The volume per atom and formation energy given here for 8 crystals with the Heusler structure were calculated, with PET-OMat-S as the method and UPET as the code. No calculation was needed for the mean atomic mass, which is given by the formula.

```
crystal  mean atomic mass (u)  volume per atom (Å³)  formation energy (eV/atom)
InAuPd2                131.16                  17.2                       -0.41
ErYCu2                  95.81                  20.5                       -0.26
TaCo2Ag                101.67                  13.7                        0.11
LuInAg2                126.38                  20.6                       -0.33
MgNi2Sn                 65.10                  14.6                       -0.27
V2MnSi                  46.23                  12.5                       -0.25
LiCo2Ge                 49.36                  11.0                       -0.22
Ta2CoMo                129.20                  15.7                       -0.13
```

Of all entries, LuInAg2 has the largest volume per atom (20.6 Å³), while LiCo2Ge has the smallest (11.0 Å³). The volume per atom and the mean atomic mass broadly follow each other in this table: where one is larger, the other is mostly higher. Compare ErYCu2 and Ta2CoMo: ErYCu2 has a larger volume per atom, 20.5 Å³ against 15.7 Å³, and still its mean atomic mass of 95.81 u is lower than the 129.20 u of Ta2CoMo. The mean volume per atom is 13.5 Å³ among the 3 crystals that contain cobalt and 17.1 Å³ among all others.